Calculated with HSE06 in the unnamed code, the mean nearest-neighbour distance, maximum zone-centre phonon frequency without LO shift and minimum direct gap of 9 crystals of four elements are collected in the table below.

```
crystal,mean nearest-neighbour distance (Å),"max. phonon at Γ, no LO shift (cm⁻¹)",minimum direct gap (eV)
LiScRhSb (F-43m),2.7636,379.89,1.52
Ba2HfTiO6 (P4/mmm),2.1683,718.27,3.45
BaTi2PbO6 (Pmm2),2.0083,806.74,3.41
AlGa4InN6 (Cmmm),2.0716,707.17,2.71
Ba2NbGaO6 (P4/mmm),2.1336,707.15,2.56
BaCaTi2O6 (Pmm2),2.0110,822.44,3.98
BaSrTi2O6 (Pmm2),2.0451,803.25,3.88
LiYRhSb (F-43m),2.8546,342.25,1.34
LiLuRhSb (F-43m),2.8256,348.36,1.24
```

By and large, maximum zone-centre phonon frequency without LO shift decreases as mean nearest-neighbour distance increases across these crystals. Compare Ba2HfTiO6 with AlGa4InN6. The mean nearest-neighbour distance of Ba2HfTiO6 is larger (2.1683 Å against 2.0716 Å), yet its maximum zone-centre phonon frequency without LO shift (718.27 cm⁻¹) is higher than that of AlGa4InN6 (707.17 cm⁻¹). The largest mean nearest-neighbour distance in the table belongs to LiYRhSb (2.8546 Å), the smallest to BaTi2PbO6 (2.0083 Å).